Calculated defect formation energy, maximum shift of a host atom and outward shift of the neighbours of point defects in crystals that contain boron

Calculated values of defect formation energy, maximum shift of a host atom and outward shift of the neighbours for 10 point defects in crystals that contain boron are collected in the table. The calculations used PET-OMat-S in UPET.

| crystal | crystal structure | defect | defect formation energy (eV) | max. shift of a host atom (Å) | mean outward shift of neighbours (Å) |
|---|---|---|---|---|---|
| B2PN | R3m | B vacancy (next to 3 N and 1 P), cell of 27 atoms | 1.2 | 0.38 | 0.22 |
| B4SbP3 | P-43m | B vacancy, cell of 31 atoms | 1.3 | 0.61 | −0.08 |
| B5P4N | Cm | B vacancy (site 3 of 5), cell of 29 atoms | 1.5 | 0.42 | 0.18 |
| FeNiB2 | Amm2 | Fe vacancy, cell of 23 atoms | 1.7 | 0.10 | 0.01 |
| YB4 | P4/mbm | B vacancy (site 1 of 3), cell of 39 atoms | 1.7 | 0.23 | 0.03 |
| Al3B3AsP5 | Pmm2 | P-on-Al antisite (next to 4 P), cell of 24 atoms | 2.4 | 0.05 | 0.01 |
| Ga2BP3 | Cc | P vacancy (site 3 of 3), cell of 35 atoms | 3.3 | 0.53 | 0.51 |
| Al5B2P7 | Imm2 | Al vacancy (site 1 of 3), cell of 27 atoms | 3.4 | 0.55 | −0.29 |
| ScRuB | P-62m | Sc vacancy, cell of 26 atoms | 4.7 | 0.10 | −0.07 |
| BC2N | Pmm2 | B vacancy, cell of 31 atoms | 5.9 | 0.14 | 0.12 |

Of the crystals in the table, the P vacancy in Ga2BP3 has the largest outward shift of the neighbours, 0.51 Å, and the Al vacancy in Al5B2P7 the smallest outward shift of the neighbours, −0.29 Å. In this table the outward shift of the neighbours and the defect formation energy show no clear relation.